# Results for films with (11-20) faces: mean nearest-neighbour distance and surface energy

We have now completed PET-MAD-S 1.6 calculations in UPET for 6 films with (11-20) faces, and the table below gives the resulting mean nearest-neighbour distance and surface energy for each of them.

| crystal | crystal structure | film | mean nearest-neighbour distance (Å) | surface energy (J/m²) |
|---|---|---|---|---|
| Ta2C(11-20) | CdI2 type | 6.2 Å | 2.12 | 3.834 |
| TaNbC2(11-20) | P-6m2 | 7.5 Å | 2.14 | 2.869 |
| TaW2MoN4(11-20) | P3m1 | 5.7 Å | 2.07 | 2.405 |
| Ga5As4P(11-20) | R3m | 7.9 Å | 2.40 | 0.697 |
| Ga2InSb2As(11-20) | P3m1 | 8.6 Å | 2.59 | 0.453 |
| CsNbF6(11-20) | R-3 | 4.0 Å | 2.04 | 0.146 |

Of all the entries, Ga2InSb2As(11-20) shows the largest mean nearest-neighbour distance, namely 2.59 Å, and CsNbF6(11-20) the smallest, namely 2.04 Å. We see no clear relation between the mean nearest-neighbour distance and the surface energy in this table.